This table gives calculated values of the mean nearest-neighbour distance, surface energy and band gap for 10 films that contain silver. The calculations used r2SCAN and were carried out in the unnamed plane-wave code.

| crystal | crystal structure | film | mean nearest-neighbour distance (Å) | surface energy (J/m²) | band gap (eV) |
|---|---|---|---|---|---|
| Al3Ag(010) | P2/c | 11.5 Å | 2.7643 | 0.88 | 0.00 |
| Th2Ag(101) | I4/mcm | 6.8 Å | 3.0936 | 1.26 | 0.00 |
| AlCoAg(100) | I4mm | 8.7 Å | 2.4602 | 1.83 | 0.00 |
| Ag2O3(010) | Fdd2 | 9.7 Å | 1.9731 | 1.25 | 0.33 |
| CoAgO2(11-20) | R-3m | 5.7 Å | 1.8969 | 1.64 | 0.57 |
| Ag2SiTe3(010) | Cmc2_1 | 11.4 Å | 2.5717 | 0.20 | 0.97 |
| GaAgBrN(11-20) | R3m | 6.6 Å | 2.1200 | 0.45 | 1.12 |
| AlAgO2(10-10) | P6_3/mmc | 7.5 Å | 1.9292 | 1.04 | 1.48 |
| Ag2SnSeS2(100) | Cmc2_1 | 6.1 Å | 2.4253 | 0.20 | 1.76 |
| Ag2SiSe3(100) | Cmc2_1 | 6.0 Å | 2.3687 | 0.16 | 1.87 |

Crystals with a larger band gap generally have a lower surface energy, although the relation is not strict. One deviation concerns CoAgO2(11-20) and Al3Ag(010). The band gap is larger for CoAgO2(11-20), at 0.57 eV against 0.00 eV, but the surface energy of CoAgO2(11-20), 1.64 J/m², is higher than that of Al3Ag(010), 0.88 J/m². In the comparison of AlAgO2(10-10) with Ag2SiTe3(010), the expected relation is again not observed: AlAgO2(10-10) shows the larger band gap (1.48 eV versus 0.97 eV), and yet its surface energy of 1.04 J/m² is higher than the value of 0.20 J/m² for Ag2SiTe3(010).